Bulk modulus and volume per atom of crystals of two elements

None of the values below were measured. The bulk modulus and volume per atom of these 12 crystals of two elements were calculated with PET-OMat-S in UPET 0.3.1.

| crystal | structure | bulk modulus (GPa) | volume per atom (Å³) |
|---|---|---|---|
| Ge5Pb | C2/m | 46.44 | 26.81 |
| In3Ag5 | Amm2 | 63.12 | 19.89 |
| MnCd | CsCl type | 71.43 | 18.07 |
| Ag3Sb | Cu3Au type | 77.28 | 19.72 |
| AlS | rock salt | 89.00 | 17.67 |
| BeAu | R-3m | 131.96 | 13.70 |
| Cu5Au2 | C2/m | 135.36 | 13.71 |
| CoCu3 | Pmm2 | 154.58 | 11.58 |
| MnFe2 | Cmmm | 174.90 | 11.23 |
| Ni2Pd | Immm | 186.22 | 12.41 |
| NiW | P4/mmm | 241.92 | 13.37 |
| Re2W5 | C2/m | 303.51 | 15.87 |

As a rule, the volume per atom falls as the bulk modulus rises in this table. Not every pair fits. With a bulk modulus of 303.51 GPa, Re2W5 is ahead of CoCu3 at 154.58 GPa, but its volume per atom of 15.87 Å³ is larger than the 11.58 Å³ of CoCu3. Likewise, the bulk modulus of NiW is higher than that of MnFe2, 241.92 GPa compared with 174.90 GPa, and still its volume per atom is larger: 13.37 Å³ for NiW, 11.23 Å³ for MnFe2. Re2W5 tops the list for bulk modulus with 303.51 GPa, while Ge5Pb comes last with 46.44 GPa.